### Data set of crystals of three elements with density, formation energy and volume per atom

Listed below are the density, formation energy and volume per atom of 17 crystals of three elements, as calculated with PBE+D3(BJ) in GPAW.

```
crystal   structure  density (g/cm³)  formation energy (eV/atom)  volume per atom (Å³)
MgGa2O4      spinel              5.0                     -2.2058                  10.7
W3MoSe8        Cmcm              9.0                     -0.5938                  19.8
NbMo3S8       P-6m2              5.0                     -1.0490                  17.6
Ta2W2O11       R-3m              6.3                     -2.4370                  15.8
Mo2SeS3       P-3m1              5.7                     -0.9278                  17.8
VPtTe4         P2/m              8.5                     -0.2766                  24.6
BeHg2Te3       P3m1              7.2                     -0.0901                  30.3
WMoSe4       Pmn2_1              8.2                     -0.5129                  20.2
Al8Se5S3       P3m1              3.1                     -0.7444                  23.3
HfNCl          Pmmn              6.5                     -1.9052                  19.3
HfTiS4         P2/m              4.9                     -1.5447                  19.8
TiSnSe4      P2_1/m              5.7                     -0.7050                  23.4
GeSn3S8       I-42m              3.9                     -0.4301                  24.5
W2SeS3        P-6m2              8.4                     -0.8565                  18.0
W3MoTe8          Pm              9.5                     -0.1347                  24.4
Zr3TaTe8       P2/m              7.5                     -0.7455                  27.2
In4Te3S3         Cm              5.8                     -0.4175                  26.9
```

Of all entries, BeHg2Te3 has the largest volume per atom (30.3 Å³) and MgGa2O4 the smallest (10.7 Å³). A larger volume per atom usually goes with a higher formation energy in this table, with some exceptions.

Against this tendency, Zr3TaTe8 has a larger volume per atom than WMoSe4 (27.2 Å³ against 20.2 Å³) but a lower formation energy (-0.7455 eV/atom against -0.5129 eV/atom). Of the entries, 5 contain tellurium. Their mean volume per atom is 26.7 Å³, while the remaining crystals average 19.2 Å³.